# Calculated maximum atomic spin moment and mean nearest-neighbour distance of crystals that contain chromium

For 14 crystals that contain chromium, the maximum atomic spin moment and mean nearest-neighbour distance were calculated with PBE using the unnamed plane-wave code, and the results are given below.

| crystal | structure | max. spin moment of an atom (μB) | mean nearest-neighbour distance (Å) |
|---|---|---|---|
| Eu2MnCrSb4 | Imm2 | 6.741 | 2.9647 |
| CrCd2FePt2 | R3m | 3.416 | 2.6447 |
| CrPtAs | P-62m | 3.111 | 2.5195 |
| VCrSe4 | Imma | 2.534 | 2.5008 |
| CrAs | Pnma | 2.341 | 2.4734 |
| ZrHfCrN3 | I4mm | 2.386 | 2.1332 |
| CrW2N3 | Cm | 1.788 | 2.1120 |
| ZrCr2N3 | Immm | 2.204 | 2.0891 |
| ZrTi3CrN5 | I4mm | 2.087 | 2.0749 |
| KLaCr2O6 | P4/mmm | 1.568 | 2.0599 |
| LiCrO2 | C2/m | 2.292 | 2.0269 |
| TaCr5N6 | Cm | 0.597 | 2.0119 |
| NbCrO4 | Cmmm | 2.326 | 1.9934 |
| CrH2 | fluorite | 0.752 | 1.7807 |

At 2.9647 Å, the mean nearest-neighbour distance of Eu2MnCrSb4 is the largest in the table. The smallest is that of CrH2, at 1.7807 Å. Across the table, the mean nearest-neighbour distance tends to be larger in crystals whose maximum atomic spin moment is larger.

Compare NbCrO4 and CrW2N3: the maximum atomic spin moment is 2.326 μB for NbCrO4 and 1.788 μB for CrW2N3, while the mean nearest-neighbour distance is 1.9934 Å and 2.1120 Å. So the crystal with the larger maximum atomic spin moment here has the smaller mean nearest-neighbour distance. LiCrO2 and ZrTi3CrN5 also break the tendency: LiCrO2 has the larger maximum atomic spin moment (2.292 μB against 2.087 μB), yet its mean nearest-neighbour distance is smaller (2.0269 Å against 2.0749 Å).